## A look at mean nearest-neighbour distance, band gap and density in crystals of space group P4/nmm

For 11 crystals of space group P4/nmm, the mean nearest-neighbour distance, band gap and density listed here come from calculations with vdW-DF-C09, carried out in SIESTA. The mean atomic mass shown alongside follows from the formula alone and is not a calculated result.

| crystal | mean atomic mass (u) | mean nearest-neighbour distance (Å) | band gap (eV) | density (g/cm³) |
|---|---|---|---|---|
| SnO | 67.35 | 2.26 | 0.00 | 6.32 |
| KLiTe | 57.88 | 3.07 | 2.59 | 3.29 |
| SrClF | 47.36 | 2.65 | 6.21 | 4.14 |
| TiCd | 80.14 | 2.84 | 0.00 | 7.30 |
| TiAg | 77.87 | 2.83 | 0.00 | 7.73 |
| YIO | 77.27 | 2.60 | 3.30 | 5.60 |
| SrPbF4 | 61.80 | 2.35 | 3.90 | 6.52 |
| LaCuSeO | 74.36 | 2.45 | 1.76 | 6.96 |
| LaCoNiGe2 | 80.36 | 2.53 | 0.00 | 7.87 |
| SnPbO2 | 89.48 | 2.29 | 0.51 | 7.80 |
| TiAu | 122.42 | 2.70 | 0.00 | 12.28 |

At one end of the range stands KLiTe, whose mean nearest-neighbour distance of 3.07 Å is the largest here. At the other end is SnO, with 2.26 Å. In this set of crystals, the mean nearest-neighbour distance does not appear to depend in any clear way on the density.